We calculated the density of states near the Fermi level and Fermi velocity of 18 crystals of two elements with PBEsol. The calculations were run in FLEUR MaX-R8.1, and the results are collected in the table below. All structures were first relaxed with r2SCAN. Only then were the listed properties calculated, with a different method. The mean atomic mass is given from the formula of each crystal. No calculation of the structure enters it.

```
crystal,structure,mean atomic mass (u),DOS within 0.2 eV of the Fermi level (states/eV per atom),mean Fermi velocity (×10⁵ m/s)
MnN,zinc blende,34.5,0.606,1.4
GaFe3,Cu3Au type,59.3,0.529,2.6
ZrCu,CsCl type,77.4,1.404,2.9
Zr3In,I4/mmm,97.1,0.941,3.1
NiRu,R-3m,79.9,1.356,3.6
RhRu,C2/m,102.0,1.138,4.1
LuZn,CsCl type,120.2,0.836,4.2
SrCd,CsCl type,100.0,0.715,5.7
AgMo,Cmmm,101.9,0.668,5.7
WS,WC type,108.0,0.842,5.7
NbAu2,P6/mmm,162.3,0.334,5.8
NbW,Cmme,138.4,0.653,6.0
CuS,P4_2/mmc,47.8,0.385,6.3
ScSb,rock salt,83.4,0.186,6.5
VMo2,I4/mmm,80.9,0.522,6.8
PdSi,P4/nmm,67.3,0.248,7.3
PdGe,NiAs type,89.5,0.405,8.2
AgAu2,CdI2 type,167.3,0.276,12.8
```

Broadly, the Fermi velocity moves against the density of states near the Fermi level: a higher density of states near the Fermi level mostly goes with a lower Fermi velocity. WS and GaFe3 show an exception. The density of states near the Fermi level is higher for WS (0.842 states/eV per atom, against 0.529 states/eV per atom for GaFe3), yet the Fermi velocity of WS is higher: 5.7 ×10⁵ m/s against 2.6 ×10⁵ m/s. The highest density of states near the Fermi level in the table belongs to ZrCu (1.404 states/eV per atom). The lowest density of states near the Fermi level belongs to ScSb (0.186 states/eV per atom).